## Mean nearest-neighbour distance, elastic constant C12, transverse speed of sound and elastic constant C11 of crystals of three elements

These 8 crystals of three elements are listed with their mean nearest-neighbour distance, elastic constant C12, transverse speed of sound and elastic constant C11, which we calculated with MACE-MPA-0 in MACE.

| crystal | mean nearest-neighbour distance (Å) | C12 (GPa) | transverse speed of sound (km/s) | C11 (GPa) |
|---|---|---|---|---|
| VSiO4 (I4_1md) | 1.80 | 71.6 | 5.453 | 442 |
| Ni4P3S5 (R3) | 2.19 | 62.1 | 3.602 | 177 |
| ScCo4Si (P-6m2) | 2.43 | 105.3 | 3.162 | 236 |
| V2HgS4 (spinel) | 2.46 | 56.3 | 2.303 | 99 |
| MnAl2Mo3 (P4mm) | 2.61 | 145.2 | 3.112 | 281 |
| TbZn2Ga (Heusler) | 2.88 | 48.5 | 0.778 | 71 |
| CdPb2Se3 (P-3m1) | 3.00 | 38.3 | 1.543 | 69 |
| PrMg2Cd (Heusler) | 3.15 | 28.4 | 2.299 | 69 |

The highest transverse speed of sound belongs to VSiO4, at 5.453 km/s, and the lowest transverse speed of sound to TbZn2Ga, at 0.778 km/s. Crystals with a higher transverse speed of sound tend to have a smaller mean nearest-neighbour distance, though not in every case.

Take PrMg2Cd and TbZn2Ga: the transverse speed of sound is higher for PrMg2Cd (2.299 km/s against 0.778 km/s), but the mean nearest-neighbour distance is larger (3.15 Å against 2.88 Å). V2HgS4 and PrMg2Cd have nearly the same transverse speed of sound, 2.303 km/s and 2.299 km/s, but clearly different mean nearest-neighbour distances, 2.46 Å and 3.15 Å.